Maximum zone-centre phonon frequency without LO shift and minimum direct gap of crystals with the rutile structure that contain oxygen

Listed here are 6 crystals with the rutile structure that contain oxygen together with their maximum zone-centre phonon frequency without LO shift and minimum direct gap, each value having been calculated at the PBEsol level in Quantum ESPRESSO 7.5.

```
crystal  max. phonon at Γ, no LO shift (cm⁻¹)  minimum direct gap (eV)
Rb2O                                      255                    0.378
K2O                                       274                    0.715
Na2O                                      347                    1.038
PbO2                                      608                    1.145
Li2O                                      693                    3.502
ZrO2                                      769                    3.608
```

The minimum direct gap is largest for ZrO2, with 3.608 eV, and smallest for Rb2O, with 0.378 eV. Sorting the table by maximum zone-centre phonon frequency without LO shift or by minimum direct gap gives the same order without exception.